Defect formation energy, outward shift of the neighbours and maximum shift of a host atom across a set of point defects in crystals that contain zirconium

This table collects calculated values for 15 point defects in crystals that contain zirconium. The properties shown are defect formation energy, outward shift of the neighbours and maximum shift of a host atom, and every value comes from PET-OMat-S calculations in UPET.

| crystal | crystal structure | defect | defect formation energy (eV) | mean outward shift of neighbours (Å) | max. shift of a host atom (Å) |
|---|---|---|---|---|---|
| Zr3HfO8 | I-42m | Zr vacancy (site 2 of 2), cell of 23 atoms | 16.019 | 0.174 | 0.211 |
| ZrHf2TiO8 | P-42m | Hf vacancy, cell of 47 atoms | 15.786 | 0.208 | 0.378 |
| ZrHfC2 | R-3m | Hf vacancy, cell of 31 atoms | 9.353 | 0.106 | 0.107 |
| Zr3NbC4 | R-3m | Zr vacancy (site 1 of 2), cell of 31 atoms | 7.664 | 0.078 | 0.085 |
| ZrCo2Si2 | Fmmm | Si vacancy, −1% biaxial strain in the (110) plane, cell of 24 atoms | 3.211 | -0.118 | 0.146 |
| ZrHfCN | P3m1 | N vacancy, cell of 35 atoms | 2.730 | 0.066 | 0.127 |
| Zr3HfN4 | R-3m | Hf vacancy, cell of 31 atoms | 2.652 | 0.119 | 0.120 |
| ZrFe2 | cubic Laves | Fe vacancy, cell of 23 atoms | 2.591 | -0.002 | 0.017 |
| Zr3W2Si3 | P6_3/mcm | W-on-Zr antisite, cell of 32 atoms | 1.747 | -0.025 | 0.096 |
| ZrCuSiP | P4/nmm | Si-on-Cu antisite, cell of 32 atoms | 1.721 | 0.016 | 0.086 |
| Zr2Fe | I4/mcm | Fe vacancy, cell of 23 atoms | 1.579 | 0.036 | 0.045 |
| ZrHf2W3N6 | P-6 | W vacancy (6-fold site), cell of 35 atoms | 1.523 | 0.144 | 0.152 |
| ZrW2 | I4_1/amd | W-on-Zr antisite, −2.4% biaxial strain in the (001) plane, cell of 24 atoms | 1.023 | -0.022 | 0.034 |
| Zr4CuHg | P4/mmm | Zr-on-Hg antisite, cell of 24 atoms | 0.794 | -0.005 | 0.018 |
| Ba2ZrHfO6 | Fm-3m | Zr-on-Hf antisite, cell of 40 atoms | 0.446 | 0.012 | 0.012 |

Of all the crystals in the table, the Zr vacancy in Zr3HfO8 has the highest defect formation energy, at 16.019 eV, and the Zr-on-Hf antisite in Ba2ZrHfO6 has the lowest defect formation energy, at 0.446 eV. Comparing any two crystals in the table, the one with the higher defect formation energy will usually have the larger maximum shift of a host atom too. This is a general pattern rather than a rule without exceptions.

One exception is given by the Zr vacancy in Zr3NbC4 and the W vacancy in ZrHf2W3N6, with values of defect formation energy of 7.664 eV and 1.523 eV and values of maximum shift of a host atom of 0.085 Å and 0.152 Å. Here the crystal with the higher defect formation energy, the Zr vacancy in Zr3NbC4, has the smaller maximum shift of a host atom. It helps to compare groups. Among the 3 crystals that contain oxygen, the defect formation energy averages 10.750 eV, whereas the remaining crystals average 3.049 eV. The Zr vacancy in Zr3HfO8 and the Hf vacancy in ZrHf2TiO8 have nearly the same defect formation energy, 16.019 eV and 15.786 eV, but their maximum shift of a host atom differs clearly: 0.211 Å against 0.378 Å. Each defect is neutral, and its energy is counted for atoms exchanged with the pure elements.